## Comparison of crystals of space group Fmm2 that contain chlorine by band gap and formation energy

For 7 crystals of space group Fmm2 that contain chlorine, the table gives the band gap and formation energy. These are calculated values, obtained with PBEsol in Quantum ESPRESSO. Unlike the other columns, the mean atomic mass comes from the formula alone and needs no calculation.

| crystal | band gap (eV) | formation energy (eV/atom) | mean atomic mass (u) |
|---|---|---|---|
| Na3As2PCl2 | 0.0 | -0.6952 | 40 |
| Zn4Cd2Hg2P4BrCl3 | 1.2 | -0.4047 | 75 |
| Cs2Ga2Br3Cl3 | 0.8 | -1.3995 | 75 |
| Zn4Cd2Hg2P4Br3Cl | 1.2 | -0.3859 | 80 |
| Cs2SnBr3Cl3 | 1.6 | -1.5127 | 81 |
| Cs2TeBr3Cl3 | 2.1 | -1.3300 | 82 |
| Cs2Pb2Br5Cl | 1.7 | -1.4565 | 112 |

The band gap spans a range from 0.0 eV for Na3As2PCl2 up to 2.1 eV for Cs2TeBr3Cl3, which mark the smallest and largest values in the set. By and large, the band gap and the mean atomic mass rise together here: where the band gap is larger, the mean atomic mass is usually higher too. A case that breaks the pattern is Cs2TeBr3Cl3. Its band gap of 2.1 eV is larger than the 1.7 eV of Cs2Pb2Br5Cl, and yet its mean atomic mass, at 82 u, is lower than the 112 u of Cs2Pb2Br5Cl. Averaged over the 3 crystals that contain phosphorus, the band gap is 0.8 eV, compared with 1.6 eV for the rest.